The table lists 9 crystals that contain magnesium with their longitudinal speed of sound, mean nearest-neighbour distance and elastic constant C44. All values were calculated with PBEsol in Quantum ESPRESSO 7.5.

| crystal | structure | longitudinal speed of sound (km/s) | mean nearest-neighbour distance (Å) | C44 (GPa) |
|---|---|---|---|---|
| LiMgAlF6 | P312 | 7.1 | 1.860 | 62 |
| MgZn2O3 | P3m1 | 6.4 | 1.968 | 35 |
| MgIn2GeN4 | I-4 | 6.3 | 1.975 | 99 |
| KMgF3 | cubic perovskite | 6.6 | 2.159 | 45 |
| K2MgF4 | I4/mmm | 5.5 | 2.167 | 20 |
| Mg2SeS | P-4m2 | 5.2 | 2.486 | 24 |
| Mg3ZnSe4 | P4/mmm | 5.2 | 2.672 | 43 |
| MgHgTe2 | P3m1 | 3.1 | 2.801 | 10 |
| LiMg | CsCl type | 6.1 | 2.955 | 29 |

Among these crystals, the mean nearest-neighbour distance is largest for LiMg (2.955 Å). It is smallest for LiMgAlF6 (1.860 Å). A higher longitudinal speed of sound tends to go with a smaller mean nearest-neighbour distance. The rule does not hold for every pair. LiMg and Mg2SeS form an exception. The longitudinal speed of sound of LiMg is 6.1 km/s, against 5.2 km/s for Mg2SeS. The mean nearest-neighbour distance of LiMg is 2.955 Å, which is larger than the 2.486 Å of Mg2SeS.